For 19 crystals of space group P-6m2, the bulk modulus, minimum optical phonon frequency and elastic constant C13 were calculated with PET-OMat-S using UPET 0.3.1 and are given below.

```
crystal     bulk modulus (GPa)  min. optical phonon at Γ (cm⁻¹)  C13 (GPa)
CrMoB4                  294.62                            134.9        148
ScInN2                  146.74                            134.2         96
VMoB4                   278.91                            132.0        139
Co2SbP                  152.42                            128.4        121
Fe3Pd                   158.21                            105.7         68
Cr3Fe3Ge2               134.68                             94.2         72
Cr4MoN5                 353.34                             90.7        186
Cu2SnSb                  74.49                             88.8         56
Mg2ScSe3F                73.43                             80.9         38
Ti4ZnSnC2               122.31                             78.5         61
Ti2Ta2VN5               294.08                             77.6        130
CoCuSn2                  89.55                             72.4         72
Ca3Se2S                  49.09                             71.5         24
Co3NiCu3Hg              149.11                             65.5        101
Y2Sc2Si3                 60.72                             56.3         41
Hf4AlInC2               132.05                             46.0         70
AgAu4Pd                 126.95                            -53.7         76
NiPd2IrGe2              173.90                            -83.5        128
ZrVCo6Ge5               176.45                            -87.0        103
```

- Crystals with a higher elastic constant C13 tend to have a higher bulk modulus as well.
- Compared with Fe3Pd, AgAu4Pd has a higher elastic constant C13, 76 GPa against 68 GPa, and nevertheless a lower bulk modulus, 126.95 GPa against 158.21 GPa.
- With 353.34 GPa, Cr4MoN5 shows the highest bulk modulus. Ca3Se2S shows the lowest, with 49.09 GPa.

Negative entries in the phonon table denote imaginary frequencies, which indicate that the structure is not stable in this form.